**Table of effective electron mass and minimum direct gap for crystals that contain aluminium**

Calculated with r2SCAN in GPAW, the effective electron mass and minimum direct gap of 10 crystals that contain aluminium are set out below. Before these calculations, the crystal structures were relaxed with PBEsol. The mean atomic mass is not a calculated result but follows from the formula.

```
crystal     structure  electron mass (mₑ)  mean atomic mass (u)  minimum direct gap (eV)
ScAl2GaO6          R3                0.49                  26.5                     5.22
ScAlGa2O6          R3                0.39                  30.7                     4.50
Al2GaN3         P-3m1                0.36                  27.6                     4.75
ScAlGaInO6         Cm                0.36                  35.2                     3.66
Al3SbAs2         Imm2                0.33                  58.8                     1.40
Al2GaInO6          R3                0.32                  33.5                     4.12
ScAl2InN4        P3m1                0.31                  33.7                     2.13
AlGaIn2O6          R3                0.25                  42.2                     3.00
AlGa2N3            R3                0.24                  34.7                     3.24
Al2Se3             Cc                0.22                  58.2                     2.53
```

The largest effective electron mass in the table belongs to ScAl2GaO6, at 0.49 mₑ, and the smallest to Al2Se3, at 0.22 mₑ. Where the minimum direct gap is larger, the effective electron mass is generally larger too. AlGa2N3 is an exception: its minimum direct gap is larger than that of Al3SbAs2 (3.24 eV against 1.40 eV), yet its effective electron mass is smaller (0.24 mₑ against 0.33 mₑ). The 4 crystals that contain scandium have a mean effective electron mass of 0.39 mₑ, against 0.29 mₑ for the rest.